For each of 7 crystals that contain tin, the table gives band gap and effective electron mass. These are vdW-DF results obtained with SIESTA. All crystal structures come from a prior relaxation with PBE+D3(BJ).

| crystal | structure | band gap (eV) | electron mass (mₑ) |
|---|---|---|---|
| MgSn3O4 | Amm2 | 1.0 | 0.320 |
| ZnSn5O6 | Cm | 0.9 | 0.332 |
| ZnSn5O6 | Pmm2 | 0.4 | 0.437 |
| ZrSnSeS3 | P3m1 | 0.5 | 0.450 |
| MgSnO3 | P4mm | 1.4 | 0.217 |
| MgSn5O6 | Cm | 0.9 | 0.334 |
| CdSn5O6 | Cm | 0.5 | 0.449 |

The largest effective electron mass belongs to ZrSnSeS3, at 0.450 mₑ. The smallest belongs to MgSnO3, at 0.217 mₑ. The table shows a tendency toward a smaller band gap in crystals with a larger effective electron mass. ZrSnSeS3 and ZnSn5O6 (Pmm2) depart from this. The effective electron mass of ZrSnSeS3 is larger (0.450 mₑ against 0.437 mₑ), but its band gap is larger (0.5 eV against 0.4 eV). Of the crystals listed, 3 contain magnesium. Their mean effective electron mass is 0.290 mₑ, against 0.417 mₑ for the others.